### Crystals with the cubic Laves structure and their density of states near the Fermi level, lattice parameter a and density

For 20 crystals with the cubic Laves structure we compute the density of states near the Fermi level, lattice parameter a and density with LDA, using GPAW 26.7.0, and collect the results in the table below.

| crystal | DOS within 0.2 eV of the Fermi level (states/eV per atom) | a (Å) | density (g/cm³) |
|---|---|---|---|
| CaLi2 | 0.853 | 8.52 | 1.2 |
| CaPt2 | 0.712 | 7.54 | 13.4 |
| NaAg2 | 0.262 | 7.72 | 6.9 |
| LaAl2 | 0.635 | 8.00 | 5.0 |
| BaRh2 | 1.292 | 7.74 | 9.8 |
| LaRh2 | 0.462 | 7.54 | 10.7 |
| YIr2 | 0.574 | 7.43 | 15.3 |
| YRh2 | 0.536 | 7.39 | 9.7 |
| Au2Bi | 0.226 | 7.91 | 16.2 |
| TaCo2 | 1.504 | 6.59 | 13.9 |
| ScNi2 | 0.668 | 6.73 | 7.1 |
| LuNi2 | 0.577 | 6.88 | 11.9 |
| YNi2 | 0.480 | 6.98 | 8.1 |
| ZrCo2 | 1.172 | 6.74 | 9.1 |
| NaAu2 | 0.223 | 7.75 | 11.9 |
| LaNi2 | 0.587 | 7.16 | 9.3 |
| LuAl2 | 0.621 | 7.59 | 6.9 |
| YPt2 | 0.532 | 7.53 | 14.9 |
| Li2Mg | 0.538 | 7.66 | 1.1 |
| LuRh2 | 0.558 | 7.31 | 12.9 |

Among these crystals, Au2Bi has the highest density, 16.2 g/cm³, and Li2Mg the lowest, 1.1 g/cm³. Knowing the lattice parameter a of a crystal in this table tells little about its density. For LuAl2 the lattice parameter a is 7.59 Å, for YPt2 it is 7.53 Å, almost the same. The density, in contrast, differs clearly: 6.9 g/cm³ and 14.9 g/cm³. In the series ScNi2 7.1 g/cm³, YNi2 8.1 g/cm³, LaNi2 9.3 g/cm³, one element descends its group and the density climbs with every substitution.